This table lists the mean nearest-neighbour distance and density of 9 crystals of space group Amm2, calculated with PET-OMat-S in UPET. The mean atomic mass is not a calculated result. It follows directly from the chemical formula.

```
crystal	mean nearest-neighbour distance (Å)	mean atomic mass (u)	density (g/cm³)
Al13Co2Sn	2.6388	37	3.8
CeZr3O8	2.1165	45	6.2
ZrCo2SnH6	1.7327	33	6.4
BaSrPb2	3.3840	160	6.6
Zr3HfO8	2.0722	48	7.0
TaNb5P6	2.5496	69	7.1
Co9Ag	2.4471	64	9.2
TiNb5AlRu7	2.6642	89	9.5
Cu5RhMo2	2.5697	77	9.6
```

Crystals with a larger mean nearest-neighbour distance tend to have a higher mean atomic mass as well, although the relation is not strict. One case that departs from this is Al13Co2Sn, whose mean nearest-neighbour distance of 2.6388 Å exceeds the 2.4471 Å of Co9Ag, while its mean atomic mass of 37 u is lower than the 64 u of Co9Ag.